Crystals of space group C2/m: densities of states near the Fermi level

We calculate the densities of states near the Fermi level of 17 crystals of space group C2/m with PBE, using VASP, and collect the results in the table below. The crystal structures used here are relaxed beforehand with PBEsol. The mean atomic mass is not a calculated result. It follows from the formula.

```
crystal,mean atomic mass (u),DOS within 0.2 eV of the Fermi level (states/eV per atom)
CoRhIr2,136.57,1.132
Al2FeB6,19.41,0.233
CoNi2Rh,69.81,1.225
Al6Ag,38.54,0.374
Al2NiRh,53.89,0.577
ZrTi4N5,35.27,0.409
BaNi2As2,80.91,0.693
Hg2P3,98.82,0.159
In4Au,131.25,0.393
Cu3AuSn4,107.81,0.315
Fe4Ni,56.41,1.053
Ti2FeSe2S2,53.38,0.563
Al3Co2,39.76,0.533
CoGe,65.78,0.560
AlInIr4B4,95.39,0.163
W2Mo5,121.06,0.565
WMoSi4,65.36,0.084
```

The mean atomic mass does not follow the density of states near the Fermi level in any clear way here. At the top of the range for density of states near the Fermi level stands CoNi2Rh with 1.225 states/eV per atom. At the bottom stands WMoSi4 with 0.084 states/eV per atom.